# The maximum shift of a host atom, defect formation energy and outward shift of the neighbours of point defects in crystals that contain aluminium

This table gathers the maximum shift of a host atom, defect formation energy and outward shift of the neighbours of 7 point defects in crystals that contain aluminium, all computed at the PET-OMat-S level with UPET.

| crystal | crystal structure | defect | max. shift of a host atom (Å) | defect formation energy (eV) | mean outward shift of neighbours (Å) |
|---|---|---|---|---|---|
| NaAlSi | P4/nmm | Na vacancy, cell of 23 atoms | 0.1 | 1.028 | -0.05 |
| Al4Cu9 | P-43m | Al vacancy (11-fold site), cell of 51 atoms | 0.3 | 1.782 | -0.08 |
| Ga3AlN4 | P3m1 | Ga-on-Al antisite, cell of 32 atoms | 0.1 | 1.853 | 0.05 |
| Zr2AlC | P6_3/mmc | Al-on-Zr antisite, cell of 32 atoms | 0.2 | 2.000 | -0.02 |
| La2MgZn3Al4 | P-4m2 | Mg-on-La antisite, cell of 30 atoms | 0.1 | 2.508 | -0.01 |
| AlP | zinc blende | Al-on-P antisite, cell of 32 atoms | 0.2 | 5.378 | 0.20 |
| Al2GaN3 | Cmc2_1 | N-on-Ga antisite, cell of 24 atoms | 0.3 | 7.025 | 0.03 |

As a rule, though not without exceptions, the defect formation energy rises with the outward shift of the neighbours. The trend fails for the Ga-on-Al antisite in Ga3AlN4 against the Mg-on-La antisite in La2MgZn3Al4: the Ga-on-Al antisite in Ga3AlN4 leads in outward shift of the neighbours (0.05 Å against -0.01 Å), but its defect formation energy is lower (1.853 eV against 2.508 eV).